The table below lists the net spin moment per atom, volume per atom and density of 10 crystals of space group Fmm2, as calculated with PBE in VASP. Unlike the other columns, the mean atomic mass is not calculated but obtained from the formula of each crystal.

| crystal | mean atomic mass (u) | net moment per atom (μB) | volume per atom (Å³) | density (g/cm³) |
|---|---|---|---|---|
| FeCu2SnSe4 | 77.19 | 0.00 | 23.569 | 5.438 |
| MnFePt | 101.95 | 0.00 | 13.042 | 12.982 |
| MnFeNi | 56.49 | 0.00 | 11.058 | 8.483 |
| Sc2Co2SiSn | 59.10 | 0.02 | 16.330 | 6.009 |
| VCo2MoSi2 | 53.49 | 0.03 | 13.998 | 6.345 |
| CoNi2PtB2 | 65.50 | 0.17 | 9.723 | 11.187 |
| Na3VSb2Cl2 | 54.29 | 0.25 | 27.115 | 3.325 |
| MnCu2SnSe2S2 | 65.35 | 0.61 | 22.369 | 4.851 |
| Fe2NiRuB2 | 48.85 | 0.79 | 9.630 | 8.423 |
| Fe3CoB2 | 41.35 | 1.06 | 8.886 | 7.727 |

A higher density is generally accompanied by a smaller volume per atom in this table. One exception is MnFePt. Its density of 12.982 g/cm³ exceeds the 7.727 g/cm³ of Fe3CoB2, while its volume per atom, at 13.042 Å³, is larger than that of Fe3CoB2, at 8.886 Å³. One might expect MnFePt, with its larger volume per atom, to be the less dense of the two. It is not, because its atoms are heavier on average: 101.95 u as against 41.35 u for Fe3CoB2. As density equals mean atomic mass divided by volume per atom, this is the whole explanation. The mean density is 5.433 g/cm³ among the 3 crystals that contain tin and 8.353 g/cm³ among the rest.